Calculated density of states near the Fermi level and Fermi velocity of crystals with the Heusler structure

This table gives the density of states near the Fermi level and Fermi velocity for 14 crystals with the Heusler structure. The values come from calculations with PBE, done in GPAW. The crystal structures had been relaxed with PBEsol before these calculations. The mean atomic mass in the table was not calculated. It is taken from the formula.

\begin{tabular}{lrrr}
\hline
crystal & DOS within 0.2 eV of the Fermi level (states/eV per atom) & mean atomic mass (u) & mean Fermi velocity (×10⁵ m/s) \\
\hline
LiGaPd2 & 0.4 & 72.38 & 6.4 \\
GaCoCu2 & 0.8 & 63.94 & 3.8 \\
LaMgAg2 & 0.9 & 94.74 & 4.2 \\
GaCo2Re & 1.0 & 93.45 & 1.8 \\
ScInCu2 & 0.4 & 71.72 & 6.0 \\
FeCoPt2 & 1.3 & 126.23 & 2.6 \\
FeCoNi2 & 1.7 & 58.04 & 2.0 \\
MnCo2Si & 0.3 & 50.22 & 5.1 \\
MnBe2Co & 0.4 & 32.97 & 4.6 \\
GaFe2Ru & 1.0 & 70.62 & 2.3 \\
FeCoPd2 & 1.5 & 81.90 & 2.2 \\
Al2CoIr & 0.4 & 76.28 & 3.5 \\
LiMg2Pt & 0.4 & 62.66 & 8.3 \\
Ti2AlRu & 0.9 & 55.95 & 2.3 \\
\hline
\end{tabular}

The density of states near the Fermi level and the Fermi velocity tend to move in opposite directions. Where the density of states near the Fermi level is higher, the Fermi velocity is mostly lower. The tendency fails for LiMg2Pt and MnCo2Si. Of the two, LiMg2Pt has the higher density of states near the Fermi level, with 0.4 states/eV per atom against 0.3 states/eV per atom. But the Fermi velocity of LiMg2Pt is higher: 8.3 ×10⁵ m/s against 5.1 ×10⁵ m/s. Consider FeCoNi2 2.0 ×10⁵ m/s, FeCoPd2 2.2 ×10⁵ m/s, FeCoPt2 2.6 ×10⁵ m/s. Only one element changes, going down its group. The Fermi velocity grows each time.